**Calculated elastic constant C11, elastic constant C12 and volume per atom of crystals of space group R-3m that contain silver**

We look at the elastic constant C11, elastic constant C12 and volume per atom of 18 crystals of space group R-3m that contain silver. The numbers are calculated, not measured. The method is EAM, and the program is LAMMPS.

| crystal | C11 (GPa) | C12 (GPa) | volume per atom (Å³) |
|---|---|---|---|
| NiAgPt2 | 320.9 | 180 | 14.119 |
| Ag5Pt3 | 277.1 | 148 | 15.519 |
| Co4AgPd3 | 283.8 | 145 | 13.460 |
| AgAu4 | 203.6 | 132 | 16.916 |
| Co4Ag3Pd | 253.8 | 128 | 13.993 |
| Ti2Co3Ag | 231.7 | 122 | 14.457 |
| Co3Ag2 | 229.5 | 113 | 13.689 |
| Ag6Au7 | 169.0 | 110 | 17.807 |
| Ag4Pt | 207.7 | 109 | 16.270 |
| Ag3Au2 | 187.1 | 106 | 16.833 |
| AlCoAg2 | 206.2 | 105 | 15.451 |
| NiAg | 189.7 | 101 | 14.551 |
| CoCu2Ag | 177.5 | 98 | 13.370 |
| Al2Cu3Ag3 | 107.7 | 89 | 15.373 |
| CuAg | 175.0 | 89 | 14.942 |
| Ni3Ag2 | 170.2 | 88 | 13.836 |
| AlCu2Ag | 136.1 | 85 | 14.608 |
| Al5Ag2 | 126.5 | 69 | 16.676 |

A higher elastic constant C11 usually means a higher elastic constant C12 in this table. The link is a tendency, not an exact one. Compare NiAg with Ag6Au7. The elastic constant C11 of NiAg is higher, 189.7 GPa against 169.0 GPa. But the elastic constant C12 of NiAg is lower, 101 GPa against 110 GPa. We see the same break with Co3Ag2 and AgAu4. For Co3Ag2, the elastic constant C11 is 229.5 GPa. For AgAu4, it is 203.6 GPa. So Co3Ag2 has the higher elastic constant C11 of the two. Still, its elastic constant C12 is lower: 113 GPa for Co3Ag2 and 132 GPa for AgAu4. The range of the elastic constant C11 runs from 107.7 GPa for Al2Cu3Ag3 to 320.9 GPa for NiAgPt2.